We computed distance to the site's neighbours and change in volume per atom with SevenNet-0 in SevenNet for 10 point defects in crystals that contain niobium, and the table gives the results.

```
crystal,crystal structure,defect,mean distance to neighbours (Å),change in volume (%)
Nb2CN,Imm2,12.5% B,2.327,1.21
Ti2NbSi2,P4/mbm,"Sc-doped, cell of 30 atoms",2.699,1.17
NbCuWMo,F-43m,"Pd-doped, cell of 32 atoms",2.773,0.73
TaNb3C2N2,Pm,25% B,2.315,2.53
HfNbN2,P-6m2,"C-doped, cell of 36 atoms",2.234,0.36
Zr2HfTi2NbN6,Amm2,"V-doped, cell of 24 atoms",2.173,-2.61
Ti5NbRu6,I4/mmm,20% Hf,2.785,2.55
Zr3NbN4,I4/mmm,6.25% O,2.404,0.30
Nb2C,CdI2 type,"25% N, −1% biaxial strain in the (0001) plane",2.187,-0.70
Ba2ZrNbO6,P4/mmm,"F-doped, cell of 40 atoms",2.242,0.67
```

If you compare crystals two at a time, the one with the larger change in volume per atom mostly also has the larger distance to the site's neighbours. The tendency does not hold for TaNb3C2N2 with 25% B compared with Pd-doped NbCuWMo. Although the change in volume per atom of TaNb3C2N2 with 25% B is larger, at 2.53 % against 0.73 %, its distance to the site's neighbours of 2.315 Å is smaller than the 2.773 Å of Pd-doped NbCuWMo.